# Calculated band gaps of crystals that contain zinc

For 9 crystals that contain zinc, the band gaps were obtained from HSE06+D3(BJ) calculations in VASP and are collected in the following table. The crystal structures had been relaxed beforehand with PBE. The mean atomic mass was obtained from the formula and not from the calculations.

\begin{tabular}{lrr}
\hline
crystal & mean atomic mass (u) & band gap (eV) \\
\hline
Zn4Si2GeSnN8 (P1) & 39 & 3.25 \\
Zn2CdTe3 (P3m1) & 104 & 1.61 \\
ZnGa2Te4 (I-4) & 102 & 1.79 \\
Zn2CdSe2S (Cm) & 72 & 2.03 \\
ZnCdTeSe (R3m) & 96 & 0.76 \\
ZnCdHgSe3 (P3m1) & 103 & 0.78 \\
ZnBe3Se4 (P-43m) & 51 & 3.62 \\
ZnGa2Te4 (Aem2) & 102 & 1.50 \\
ZnCd2S3 (P3m1) & 64 & 2.26 \\
\hline
\end{tabular}

In most cases, the band gap is smaller where the mean atomic mass is higher. Contrary to this tendency, Zn2CdTe3 has a higher mean atomic mass than ZnCdTeSe (104 u against 96 u), while its band gap is larger (1.61 eV against 0.76 eV).